# Crystals of two elements: elastic constant C44, mean nearest-neighbour distance, Fermi velocity and shear modulus

For 10 crystals of two elements, the elastic constant C44, mean nearest-neighbour distance, Fermi velocity and shear modulus below were calculated with HSE06 using the unnamed plane-wave code.

```
crystal	structure	C44 (GPa)	mean nearest-neighbour distance (Å)	mean Fermi velocity (×10⁵ m/s)	shear modulus (GPa)
V2Ga	I4/mmm	120.3	2.5460	4.730	103.6
AlCu2	I4/mmm	97.5	2.5485	13.505	44.3
V2In	I4/mmm	114.9	2.6120	5.468	96.2
In2Co	P4/mmm	32.9	2.6493	7.978	49.7
VRh3	Cu3Au type	226.9	2.6531	6.510	184.5
TaPt2	I4/mmm	103.3	2.7349	6.604	85.7
In2Rh	antifluorite	31.6	2.7359	10.548	31.9
CuAg	WC type	26.7	2.7657	14.053	32.7
In2Pd	antifluorite	27.6	2.7723	13.574	26.8
Cd2Si	antifluorite	25.7	2.7894	9.367	24.0
```

A higher elastic constant C44 tends to go with a higher shear modulus. AlCu2 is an exception: its elastic constant C44 is higher than that of In2Co (97.5 GPa against 32.9 GPa), yet its shear modulus is lower (44.3 GPa against 49.7 GPa). Averaged over the 3 crystals that contain vanadium, the elastic constant C44 is 154.0 GPa. Over the others it is 49.3 GPa. The highest elastic constant C44 belongs to VRh3 (226.9 GPa), the lowest elastic constant C44 to Cd2Si (25.7 GPa).